# Change in volume per atom, distance to the site's neighbours and substitution energy calculated for arsenic-doped crystals that contain sulfur

rev-vdW-DF2 calculations with VASP were performed for 18 arsenic-doped crystals that contain sulfur, and the resulting change in volume per atom, distance to the site's neighbours and substitution energy are given in the table.

```
crystal,crystal structure,defect,change in volume (%),mean distance to neighbours (Å),substitution energy (eV)
ZnSnS2,R-3m,"As-doped, cell of 32 atoms",-3.2,2.370,1.5
Ga3InS4,P3m1,"As-doped, cell of 32 atoms",0.1,2.412,1.8
MoSeS,P-6m2,"As-doped, +2% biaxial strain in the (0001) plane, cell of 24 atoms",-1.3,2.526,1.5
WMoTe2SeS,P3m1,"As-doped, cell of 24 atoms",-1.1,2.533,1.3
WMo3S8,Pmm2,"As-doped, cell of 24 atoms",-0.2,2.538,2.0
Mo2Te3S,P3m1,"As-doped, cell of 24 atoms",-1.9,2.541,0.6
WMoTe2S2,P3m1,"As-doped, cell of 24 atoms",0.2,2.541,1.6
WMoTeS3,P3m1,"As-doped, cell of 24 atoms",-0.2,2.560,1.6
W2TeS3,P3m1,"As-doped, cell of 24 atoms",-0.1,2.561,1.8
Mo2Se3S,P3m1,"As-doped, cell of 24 atoms",-0.9,2.562,1.3
WMoSe2S2,P-6m2,"As-doped, cell of 24 atoms",-0.2,2.567,1.6
WTeS,P-6m2,"As-doped, cell of 24 atoms",-0.2,2.579,1.5
NbWMo2S8,Pmm2,"As-doped, cell of 24 atoms",0.8,2.624,2.3
SnSb2Te2S2,R3m,"As-doped, cell of 28 atoms",-2.1,2.760,0.1
Sb2S3,R-3m,"As-doped, cell of 35 atoms",-0.4,2.767,1.1
SnPbSeS,P3m1,"As-doped, cell of 36 atoms",-1.5,2.812,1.1
GeSb2S4,R3m,"As-doped, cell of 28 atoms",-0.8,2.888,1.1
GeSb2Te3S,R3m,"As-doped, cell of 28 atoms",-1.2,3.038,0.3
```

The largest change in volume per atom is found for As-doped NbWMo2S8 (0.8 %), the smallest for As-doped ZnSnS2 (-3.2 %). A higher substitution energy is generally accompanied by a larger change in volume per atom, although the trend is not strict.

One counterexample is found in As-doped ZnSnS2, whose substitution energy is higher than that of As-doped Sb2S3 (1.5 eV against 1.1 eV) while its change in volume per atom is smaller (-3.2 % against -0.4 %). Averaged over the 3 crystals that contain tin, the change in volume per atom amounts to -2.3 %. The average over the rest of the table is -0.5 %.

The defects are treated as neutral, and their energies refer to atoms exchanged with the pure elements.